Calculated values of work function, surface energy and density of states near the Fermi level follow for 14 films with (010) faces. Method: PBE. Program: CP2K.

| crystal | crystal structure | film | work function (eV) | surface energy (J/m²) | DOS within 0.2 eV of the Fermi level (states/eV per atom) |
|---|---|---|---|---|---|
| TiIrO4(010) | Cmmm | 13.1 Å | 5.94 | 0.8 | 0.5 |
| CuSe2(010) | Pnnm | 18.7 Å | 5.19 | 0.1 | 0.6 |
| PdPtSi2(010) | Pmc2_1 | 6.1 Å | 5.01 | 1.9 | 0.5 |
| TiPtGe2(010) | Pmc2_1 | 19.4 Å | 4.94 | 1.3 | 0.7 |
| TaW(010) | Cmmm | 9.3 Å | 4.79 | 2.8 | 0.8 |
| Ta2NbTe6(010) | Cm | 3.6 Å | 4.71 | 0.4 | 0.8 |
| Ta3Nb(010) | Cmmm | 4.7 Å | 4.69 | 2.3 | 1.3 |
| LuRuB4(010) | Pbam | 17.1 Å | 4.53 | 2.9 | 0.2 |
| ZrSn2(010) | Fddd | 4.8 Å | 4.51 | 1.1 | 0.8 |
| NiAs2(010) | Pnnm | 5.8 Å | 4.47 | 1.0 | 0.8 |
| CuPtSn2(010) | Pnnm | 14.3 Å | 4.34 | 0.8 | 0.5 |
| Al6Co(010) | Immm | 5.6 Å | 4.30 | 1.2 | 0.5 |
| TiMo4(010) | Fmmm | 9.0 Å | 4.21 | 2.6 | 1.0 |
| TiSi(010) | Cmmm | 14.6 Å | 3.60 | 1.2 | 0.7 |

The density of states near the Fermi level does not follow the work function in any clear way in this set. TiIrO4(010) has the largest work function in the table, at 5.94 eV. TiSi(010) has the smallest, at 3.60 eV. Ta2NbTe6(010) (4.71 eV) and Ta3Nb(010) (4.69 eV) are close in work function. Their density of states near the Fermi level values, 0.8 states/eV per atom and 1.3 states/eV per atom, are well apart.